# Computed density and volume per atom, crystals of three elements

The data set covers 8 crystals of three elements. Their density and volume per atom are computed values, from PBE calculations run in VASP. The mean atomic mass is not a calculated result. It follows directly from the chemical formula.

```
crystal           mean atomic mass (u)  density (g/cm³)  volume per atom (Å³)
Ti2RuC3 (Immm)                    38.8             6.44                  10.0
TaAl5N6 (P4/mmm)                  33.3             6.12                   9.0
PtTeSe3 (P4mm)                   111.9             5.75                  32.3
Si2Bi2S (P-6m2)                  101.2             5.04                  33.3
Nd3BeCl (Pm-3m)                   95.4             4.96                  32.0
Zn2CdTe3 (P4mm)                  104.3             4.74                  36.6
LiGeN (I4mm)                      31.2             2.78                  18.6
GeB2C3 (Pmmm)                     21.7             2.15                  16.8
```

As a rule, though not without exception, a larger volume per atom is accompanied by a higher mean atomic mass in this set. LiGeN and Ti2RuC3 go against this tendency. The volume per atom of LiGeN is larger (18.6 Å³ compared with 10.0 Å³), but its mean atomic mass, at 31.2 u, is lower than the 38.8 u of Ti2RuC3.